Calculated electronic permittivity and transverse speed of sound, crystals of space group P4/mmm

This table holds electronic permittivity and transverse speed of sound of 9 crystals of space group P4/mmm. None of it is measured. I calculated everything with PBE in VASP.

```
crystal    electronic relative permittivity  transverse speed of sound (km/s)
Na2TaNbO6                             5.690                              4.43
Cs2HgPbF6                             3.084                              1.66
Ba2TaAlO6                             4.900                              3.79
Sr2ZrPbO6                             4.977                              3.38
TaAlPb2O6                             6.590                              3.28
RbMg2AgF6                             2.410                              2.86
NaLaHf2O6                             4.479                              3.39
HfAl2GeO6                             6.946                              4.19
NaLiTa2O6                             5.224                              4.06
```

The electronic permittivity and the transverse speed of sound tend to rise together in this table. One exception: TaAlPb2O6 has a higher electronic permittivity than Ba2TaAlO6, 6.590 against 4.900, but its transverse speed of sound is lower, 3.28 km/s against 3.79 km/s. I split the table: 3 crystals contain aluminium, with a mean electronic permittivity of 6.145. The rest have a mean of 4.311. HfAl2GeO6 has the highest electronic permittivity in the table, 6.946. RbMg2AgF6 has the lowest, 2.410.

I cannot tell from these calculations whether every crystal here can be made. Some of them exist only on paper.